# Germanium-doped crystals: computed change in volume per atom, distance to the site's neighbours, substitution energy and maximum gap near the Fermi level

The table below lists the change in volume per atom, distance to the site's neighbours, substitution energy and maximum gap near the Fermi level of 12 germanium-doped crystals, calculated with PBEsol in GPAW 26.7.0.

```
crystal     crystal structure                                                                defect  change in volume (%)  mean distance to neighbours (Å)  substitution energy (eV)  max. gap near the Fermi level (eV)
AlP                  wurtzite                                            Ge-doped, cell of 36 atoms                   0.9                            2.449                     2.436                                 1.5
Li3BS3                   Pnma                                            Ge-doped, cell of 28 atoms                   1.0                            2.242                     1.202                                 1.5
Al2AsP                    R3m  Ge-doped, +1.2% biaxial strain in the (0001) plane, cell of 28 atoms                   0.6                            2.456                     2.008                                 1.1
ZnSiAsP                    Cc                                            Ge-doped, cell of 32 atoms                   0.6                            2.382                     0.300                                 1.0
Si3SnC4                  P3m1                                            Ge-doped, cell of 32 atoms                   0.9                            1.997                     1.124                                 1.0
LiGaTe2                 I-42d                                            Ge-doped, cell of 40 atoms                   0.6                            2.729                     1.372                                 0.8
AlGa2As3                 Imm2     Ge-doped, −1% biaxial strain in the (001) plane, cell of 30 atoms                   0.3                            2.425                     1.284                                 0.8
Na2Mg2SbAs               Pmma                                            Ge-doped, cell of 24 atoms                  -1.8                            3.003                     1.450                                 0.8
MgZnAl4S8               F-43m                                            Ge-doped, cell of 28 atoms                   1.0                            2.506                     2.524                                 0.7
MgSiAs2                 I-42d                                            Ge-doped, cell of 32 atoms                   0.5                            2.530                     1.463                                 0.6
Ga3AlAs4                P-4m2     Ge-doped, +1% biaxial strain in the (001) plane, cell of 32 atoms                   0.4                            2.511                     1.175                                 0.4
Pb6SeS5                  P2/m                                            Ge-doped, cell of 24 atoms                  -1.3                            2.839                     0.771                                 0.2
```

Where a crystal has a larger maximum gap near the Fermi level than another, its distance to the site's neighbours is in most cases smaller. A counterexample is given by Ge-doped Na2Mg2SbAs and Ge-doped Ga3AlAs4. Although Ge-doped Na2Mg2SbAs has the larger maximum gap near the Fermi level (0.8 eV against 0.4 eV), a larger distance to the site's neighbours is obtained for it (3.003 Å against 2.511 Å). Of all entries, Ge-doped Na2Mg2SbAs has the largest distance to the site's neighbours, at 3.003 Å, while Ge-doped Si3SnC4 has the smallest distance to the site's neighbours, at 1.997 Å.

The defect energies refer to neutral defects, with atoms exchanged with the pure elements.